For 11 crystals of the Cu3Au type, the density and volume per atom below were computed with PBE using the unnamed code. Unlike the other columns, the mean atomic mass is fixed by the formula.

```
crystal  density (g/cm³)  volume per atom (Å³)  mean atomic mass (u)
WC3                10.64                  8.58                  55.0
LiMo3               8.25                 14.83                  73.7
WS3                 7.58                 15.33                  70.0
Sn3Se               6.73                 26.84                 108.8
CdC3                5.60                 11.01                  37.1
In3Cl               5.55                 28.39                  95.0
ZnBr3               4.92                 25.76                  76.3
SbS3                4.78                 18.95                  54.5
Sr3Zn               3.31                 41.14                  82.1
K3W                 3.10                 40.29                  75.3
Cs3Al               2.68                 65.97                 106.4
```

Crystals with a higher density mostly have a smaller volume per atom. Compare WS3 and CdC3: the density is 7.58 g/cm³ against 5.60 g/cm³, so higher for WS3, but the volume per atom of WS3, 15.33 Å³, is larger than the 11.01 Å³ of CdC3. Larger volume per atom, yet higher density: the atoms of WS3 are heavier on average than those of CdC3 (70.0 u against 37.1 u).